## Results for the formation energy, shear modulus, mean nearest-neighbour distance and elastic constant C12 of crystals that contain sulfur

We calculated the formation energy, shear modulus, mean nearest-neighbour distance and elastic constant C12 of 12 crystals that contain sulfur with PET-OMat-S+D3(BJ), using UPET 0.3.1, and collected the results in the table below.

| crystal | formation energy (eV/atom) | shear modulus (GPa) | mean nearest-neighbour distance (Å) | C12 (GPa) |
|---|---|---|---|---|
| GeSnSeS3 (P3m1) | −0.359 | 21.5 | 2.534 | 46.1 |
| GeSn3Se4S4 (P3m1) | −0.381 | 19.1 | 2.570 | 39.8 |
| GaIn3TeSeS2 (P3m1) | −0.490 | 16.1 | 2.603 | 23.6 |
| PbBi6S10 (R-3m) | −0.491 | 20.1 | 2.796 | 26.7 |
| In4Se3S (R3m) | −0.513 | 12.6 | 2.632 | 18.6 |
| SnS2 (CdI2 type) | −0.548 | 22.9 | 2.582 | 35.8 |
| Zn3TeS2 (P3m1) | −0.645 | 27.2 | 2.374 | 39.5 |
| Mo4Te2Se3S3 (P3m1) | −0.665 | 33.4 | 2.509 | 52.1 |
| MoSeS (R3m) | −0.845 | 35.8 | 2.442 | 50.5 |
| Zn3BeSeS3 (R3m) | −0.854 | 37.4 | 2.215 | 51.5 |
| Zr3HfSe7S (P3m1) | −1.385 | 28.3 | 2.660 | 25.8 |
| Hf2Se3S (P-3m1) | −1.430 | 27.4 | 2.625 | 26.6 |

- Crystals with a higher formation energy mostly showed a lower shear modulus.
- Against this tendency, the formation energy of GeSnSeS3 (−0.359 eV/atom) exceeded that of In4Se3S (−0.513 eV/atom), while the shear modulus of GeSnSeS3, at 21.5 GPa, was higher than that of In4Se3S, at 12.6 GPa.
- MoSeS and Hf2Se3S also departed from the trend. Although the formation energy of MoSeS (−0.845 eV/atom) was higher than that of Hf2Se3S (−1.430 eV/atom), the shear modulus of MoSeS was higher, at 35.8 GPa compared with 27.4 GPa.
- Among these crystals, the shear modulus was highest for Zn3BeSeS3, with 37.4 GPa, and lowest for In4Se3S, with 12.6 GPa.